Computed density and lattice parameter b for a set of crystals of space group Cmce that contain germanium

Calculations with MACE-MPA-0 in MACE 0.3.16 provide the density and lattice parameter b of 6 crystals of space group Cmce that contain germanium, which are set out in the table below.

```
crystal	density (g/cm³)	b (Å)
GeO	4.700	4.88
CoGe2	7.744	5.65
RuGe2	8.185	5.77
NiGe2	7.335	5.82
PdGe2	7.826	6.10
PtGe2	10.512	6.13
```

On the whole, crystals with a larger lattice parameter b also tend to have a higher density, although the tendency is not without exceptions. An exception can be seen in NiGe2 compared with CoGe2, since NiGe2 has a larger lattice parameter b (5.82 Å as opposed to 5.65 Å) but a lower density (7.335 g/cm³ as opposed to 7.744 g/cm³). A close match in lattice parameter b does not guarantee a similar density: PdGe2 and PtGe2, with 6.10 Å and 6.13 Å, have a density of 7.826 g/cm³ and 10.512 g/cm³ respectively. The series NiGe2 5.82 Å, PdGe2 6.10 Å, PtGe2 6.13 Å replaces one element by its heavier counterparts in the same group, and with each replacement the lattice parameter b increases.